Table of maximum gap near the Fermi level, outward shift of the neighbours, maximum shift of a host atom and defect formation energy for point defects in crystals that contain antimony

We calculated the maximum gap near the Fermi level, outward shift of the neighbours, maximum shift of a host atom and defect formation energy of 12 point defects in crystals that contain antimony with PBE, using VASP, and the results are given below.

<table>
<tr><th>crystal</th><th>crystal structure</th><th>defect</th><th>max. gap near the Fermi level (eV)</th><th>mean outward shift of neighbours (Å)</th><th>max. shift of a host atom (Å)</th><th>defect formation energy (eV)</th></tr>
<tr><td>Al6Sb2AsP3</td><td>C2</td><td>As-on-Sb antisite, cell of 36 atoms</td><td>0.92</td><td>-0.1</td><td>0.15</td><td>-0.86</td></tr>
<tr><td>Al2GaSb3</td><td>P3m1</td><td>Ga-on-Al antisite (site 2 of 2), cell of 24 atoms</td><td>0.32</td><td>0.0</td><td>0.00</td><td>0.03</td></tr>
<tr><td>Na2NbSbO6</td><td>R3</td><td>O vacancy (3-fold site), cell of 39 atoms</td><td>1.82</td><td>0.1</td><td>0.53</td><td>3.64</td></tr>
<tr><td>GeSb2Te4</td><td>–</td><td>Te vacancy (next to 3 Ge and 3 Sb), sheet, cell of 27 atoms</td><td>0.28</td><td>-0.1</td><td>0.33</td><td>1.46</td></tr>
<tr><td>Al2SbAs</td><td>R3m</td><td>As-on-Sb antisite, cell of 28 atoms</td><td>0.49</td><td>-0.1</td><td>0.15</td><td>-0.73</td></tr>
<tr><td>Al3InSb2AsP</td><td>Pmm2</td><td>Al-on-In antisite, cell of 32 atoms</td><td>0.48</td><td>-0.1</td><td>0.14</td><td>-0.39</td></tr>
<tr><td>Ag3SbS3</td><td>R3c</td><td>Sb vacancy, cell of 27 atoms</td><td>1.18</td><td>0.0</td><td>0.43</td><td>2.94</td></tr>
<tr><td>Sb4Te3S3</td><td>–</td><td>S-on-Te antisite (site 1 of 3), sheet, cell of 20 atoms</td><td>0.87</td><td>-0.1</td><td>0.35</td><td>-0.38</td></tr>
<tr><td>Al3In2SbAs4</td><td>Cm</td><td>Sb-on-Al antisite (site 1 of 3), cell of 30 atoms</td><td>0.27</td><td>0.3</td><td>0.33</td><td>1.95</td></tr>
<tr><td>AlGaSbAs</td><td>R3m</td><td>Al-on-As antisite, cell of 28 atoms</td><td>0.53</td><td>0.0</td><td>0.09</td><td>2.66</td></tr>
<tr><td>BiSbTe3</td><td>–</td><td>Te vacancy (next to 3 Bi and 3 Sb), sheet, cell of 19 atoms</td><td>0.26</td><td>-0.1</td><td>0.48</td><td>1.65</td></tr>
<tr><td>Al3SbAs2</td><td>P3m1</td><td>As-on-Sb antisite (site 2 of 2), cell of 36 atoms</td><td>0.45</td><td>-0.1</td><td>0.15</td><td>-0.83</td></tr>
</table>

Crystals with a larger outward shift of the neighbours mostly had a higher defect formation energy as well. This did not hold for the Ga-on-Al antisite in Al2GaSb3 and the Te vacancy in BiSbTe3. The Ga-on-Al antisite in Al2GaSb3 had a larger outward shift of the neighbours (0.0 Å, against -0.1 Å for the Te vacancy in BiSbTe3), and yet its defect formation energy was lower: 0.03 eV against 1.65 eV. Another pair that did not follow the tendency was the Sb-on-Al antisite in Al3In2SbAs4 and the Sb vacancy in Ag3SbS3. The Sb-on-Al antisite in Al3In2SbAs4 had the larger outward shift of the neighbours (0.3 Å versus 0.0 Å), but its defect formation energy was lower, at 1.95 eV against 2.94 eV. Taken as a group, the 7 crystals that contain aluminium averaged 0.26 eV in defect formation energy, the remaining ones 1.86 eV. The O vacancy in Na2NbSbO6 had the highest defect formation energy, 3.64 eV, and the As-on-Sb antisite in Al6Sb2AsP3 the lowest, -0.86 eV.

Defect energies were for neutral defects, with atoms exchanged with the pure elements.